Listed below are 17 films that contain aluminium and their work function and mean nearest-neighbour distance, each computed in GPAW with PBE.

| crystal | crystal structure | film | work function (eV) | mean nearest-neighbour distance (Å) |
|---|---|---|---|---|
| AlIn(101) | P4/mmm | 12.9 Å | 3.947 | 2.97 |
| MgAl2(010) | Cmmm | 18.9 Å | 3.818 | 2.91 |
| BaAl4(100) | I4/mmm | 4.6 Å | 3.413 | 2.85 |
| SrAl4(100) | I4/mmm | 4.5 Å | 3.726 | 2.83 |
| NaAlGe(100) | P4/nmm | 8.4 Å | 3.252 | 2.76 |
| Li9Al4(110) | P-1 | 4.3 Å | 2.965 | 2.73 |
| Ta2Al3Ga3(100) | – | 8 Å, Ga at the surface | 4.398 | 2.72 |
| TaAl12(001) | Im-3 | 7.7 Å | 4.165 | 2.72 |
| TaAl3(100) | I4/mmm | 7.7 Å | 4.351 | 2.72 |
| Al3CuAg(11-20) | P3m1 | 4.3 Å | 4.381 | 2.59 |
| AlCu(100) | C2/m | 17.3 Å | 4.426 | 2.58 |
| Al2Ru(110) | I4/mmm | 13.4 Å | 4.390 | 2.57 |
| AlRh(110) | CsCl type | 12.7 Å | 4.874 | 2.56 |
| Al4CuPt(100) | I422 | 12.3 Å | 4.290 | 2.54 |
| AlFe(110) | CsCl type | 6.1 Å | 4.707 | 2.49 |
| Al4CuRh(100) | I422 | 6.0 Å | 4.304 | 2.48 |
| V3Al2Fe5(110) | – | 10 Å, Al at the surface | 4.693 | 2.38 |

The smallest work function was calculated for Li9Al4(110), 2.965 eV, whereas AlRh(110) reaches the largest work function in the set, 4.874 eV. In general, the work function is smaller where the mean nearest-neighbour distance is larger. This does not hold for AlIn(101) compared with Li9Al4(110). With a larger mean nearest-neighbour distance, 2.97 Å versus 2.73 Å, AlIn(101) nonetheless has a larger work function, 3.947 eV versus 2.965 eV. Similarly, the results for Ta2Al3Ga3(100) and Al4CuPt(100) do not fit the tendency. With 2.72 Å and 2.54 Å, respectively, the mean nearest-neighbour distance is larger for Ta2Al3Ga3(100), but the work function of Ta2Al3Ga3(100), 4.398 eV, is larger than that of Al4CuPt(100), 4.290 eV. A comparison of Li9Al4(110) and TaAl12(001) shows that a similar mean nearest-neighbour distance (2.73 Å, 2.72 Å) does not imply a similar work function (2.965 eV, 4.165 eV).